Calculated band gaps for crystals of space group Cmcm

This table contains calculated values of the band gaps for 6 crystals of space group Cmcm. The calculations were made with r2SCAN+D3(BJ) in GPAW. The crystal structures were relaxed with r2SCAN before these calculations. The mean atomic mass is not a calculated result but follows from the formula.

| crystal | mean atomic mass (u) | band gap (eV) |
|---|---|---|
| K2TeOF4 | 37.22 | 5.447 |
| K2AgAs | 65.25 | 1.476 |
| AlSb | 74.37 | 0.000 |
| CsCuS2 | 65.14 | 1.149 |
| RbCuS2 | 53.28 | 1.093 |
| NaSbO3 | 38.55 | 1.736 |

The mean atomic mass mostly decreases as the band gap increases. This does not hold for K2AgAs and RbCuS2. The band gap of K2AgAs is larger, 1.476 eV against 1.093 eV, while its mean atomic mass is higher, 65.25 u against 53.28 u. A band gap of 5.447 eV is calculated for K2TeOF4, the largest value in the table. The smallest, 0.000 eV, belongs to AlSb.